### Density of states near the Fermi level and maximum atomic spin moment in films with (110) faces, calculated values

Each row gives one of 9 films with (110) faces, with the density of states near the Fermi level and maximum atomic spin moment calculated with PBEsol in GPAW 26.7.0.

| crystal | crystal structure | film | DOS within 0.2 eV of the Fermi level (states/eV per atom) | max. spin moment of an atom (μB) |
|---|---|---|---|---|
| MnCo2Sb(110) | Heusler | 8.4 Å | 0.58 | 3.498 |
| ZnFeNi2(110) | Pmmm | 8.1 Å | 0.71 | 2.802 |
| ZrCrN2(110) | P4/mmm | 6.6 Å | 0.30 | 2.753 |
| AlFe2Ni3(110) | – | 10 Å, Al at the surface | 0.70 | 2.476 |
| Mn2AlW(110) | Heusler | 6.2 Å | 0.86 | 1.927 |
| Al2CoIr(110) | P4/mmm | 4.1 Å | 1.09 | 0.915 |
| Ni3Pt(110) | P4/mmm | 3.7 Å | 1.65 | 0.799 |
| NiAg(110) | – | 8 Å, Ag at the surface | 1.43 | 0.489 |
| TiCo(110) | CsCl type | 6.2 Å | 0.75 | 0.201 |

The density of states near the Fermi level mostly falls as the maximum atomic spin moment rises across the table. Al2CoIr(110) runs against this: its maximum atomic spin moment is larger than that of TiCo(110) (0.915 μB against 0.201 μB), yet its density of states near the Fermi level is higher (1.09 states/eV per atom against 0.75 states/eV per atom). Crystals that contain nickel, 4 in number, average 1.12 states/eV per atom in density of states near the Fermi level. The remaining ones average 0.72 states/eV per atom. Of the crystals listed, Ni3Pt(110) has the highest density of states near the Fermi level, at 1.65 states/eV per atom, and ZrCrN2(110) the lowest, at 0.30 states/eV per atom.